# Calculated band gap and formation energy for crystals of space group C2/m

This record gives calculated band gap and formation energy for 13 crystals of space group C2/m. The calculations were run in SIESTA with optB88-vdW.

```
crystal	band gap (eV)	formation energy (eV/atom)
ZrHf3O8	3.61	-3.8457
LaYO3	3.86	-3.8399
ZrHfO4	4.03	-3.8121
HfSnO4	2.79	-2.7507
HfW3O8	0.00	-2.4900
TiSiSn2O8	1.62	-2.3364
MgGeO3	2.08	-2.2194
Ta5MoC6	0.00	-0.6112
Ta5CrC6	0.00	-0.5902
Ta5WC6	0.00	-0.5898
Ag2Pd3Sn	0.00	-0.2674
Na6ZnSn2	0.00	-0.2114
Na6ZnGe2	0.00	-0.1698
```

Crystals with a larger band gap generally had a lower formation energy. ZrHfO4 and ZrHf3O8 went against this trend. ZrHfO4 had the larger band gap of the two (4.03 eV against 3.61 eV), yet its formation energy was higher: -3.8121 eV/atom against -3.8457 eV/atom. The tendency also failed for MgGeO3 compared with HfW3O8. The band gap was larger for MgGeO3, at 2.08 eV against 0.00 eV for HfW3O8, and yet the formation energy of MgGeO3, at -2.2194 eV/atom, was higher than the -2.4900 eV/atom of HfW3O8. The highest formation energy in the table belonged to Na6ZnGe2, at -0.1698 eV/atom, and the lowest to ZrHf3O8, at -3.8457 eV/atom.